The table below gives the mean nearest-neighbour distance and density for 7 crystals of space group Pa-3. All values were obtained from PET-MAD-S 1.6 calculations carried out in UPET.

```
crystal  mean nearest-neighbour distance (Å)  density (g/cm³)
SiP2                                  2.2368            3.178
RuS2                                  2.2512            6.100
CoSe2                                 2.4078            7.330
RuSe2                                 2.4869            7.972
HgSe2                                 2.5246            7.608
HfS2                                  2.5643            6.530
RuTe2                                 2.6681            8.852
```

Among the crystals considered, RuTe2 has the highest density (8.852 g/cm³), whereas SiP2 has the lowest density (3.178 g/cm³). In general, the mean nearest-neighbour distance increases with the density, so that a higher density mostly goes along with a larger mean nearest-neighbour distance. For RuSe2 and HfS2 the trend is reversed: RuSe2 has the higher density of the two (7.972 g/cm³ against 6.530 g/cm³), while its mean nearest-neighbour distance is smaller (2.4869 Å against 2.5643 Å).